The data set covers 7 films that contain germanium. For each crystal it gives net spin moment per atom and mean nearest-neighbour distance, calculated with PBE using the unnamed plane-wave code.

| crystal | crystal structure | film | net moment per atom (μB) | mean nearest-neighbour distance (Å) |
|---|---|---|---|---|
| Ti3ZnAg2Ge3(10-10) | – | 12 Å, Zn at the surface | 0.08 | 2.64 |
| TiAgGe(10-10) | P-62m | 17.5 Å | 0.09 | 2.62 |
| NbMnSi2Ge2(100) | – | 8 Å, Si at the surface | 0.29 | 2.55 |
| Mn3Fe3Ge8Sn4(100) | – | 9 Å, Sn at the surface | 0.64 | 2.53 |
| Mn3Fe3Ge8Pb4(100) | – | 9 Å, Pb at the surface | 0.62 | 2.53 |
| MnFeGe4(100) | I422 | 11.9 Å | 0.56 | 2.45 |
| NbFe6Ge6(10-11) | P6/mmm | 3.8 Å | 0.90 | 2.41 |

The mean nearest-neighbour distance ranges from 2.41 Å for NbFe6Ge6(10-11) to 2.64 Å for Ti3ZnAg2Ge3(10-10). A larger net spin moment per atom tends to go with a smaller mean nearest-neighbour distance. Mn3Fe3Ge8Sn4(100) and MnFeGe4(100) run against this tendency. The net spin moment per atom of Mn3Fe3Ge8Sn4(100) is larger, at 0.64 μB against 0.56 μB. Yet its mean nearest-neighbour distance is larger, at 2.53 Å against 2.45 Å.